**Calculated density and effective hole mass of crystals that contain cadmium**

This table holds calculated density and effective hole mass of 8 crystals that contain cadmium. Method: PBEsol, program: GPAW 26.7.0.

| crystal | density (g/cm³) | hole mass (mₑ) |
|---|---|---|
| BaCdC2O6 (R-3m) | 4.55 | 1.950 |
| Cd3PbSeS3 (P3m1) | 5.41 | 0.409 |
| Cd3Te2Se (Imm2) | 5.84 | 0.125 |
| Ga2CdTe4 (I-4) | 5.78 | 0.196 |
| K2CdSiS4 (I-42m) | 2.64 | 1.475 |
| Ga2CdSe4 (I-4) | 5.31 | 0.272 |
| Rb2CdCl4 (I4/mmm) | 3.29 | 0.689 |
| Mg2Cd2Te2SeS (Pmm2) | 4.56 | 0.301 |

The effective hole mass and the density tend to move in opposite directions: a larger effective hole mass mostly comes with a lower density. BaCdC2O6 does not fit this trend. Its effective hole mass is larger than that of K2CdSiS4 (1.950 mₑ against 1.475 mₑ), yet its density is higher (4.55 g/cm³ against 2.64 g/cm³). Density ranges from 2.64 g/cm³ for K2CdSiS4 to 5.84 g/cm³ for Cd3Te2Se. Mean density: 5.28 g/cm³ for the 4 crystals that contain selenium, 4.07 g/cm³ for the rest.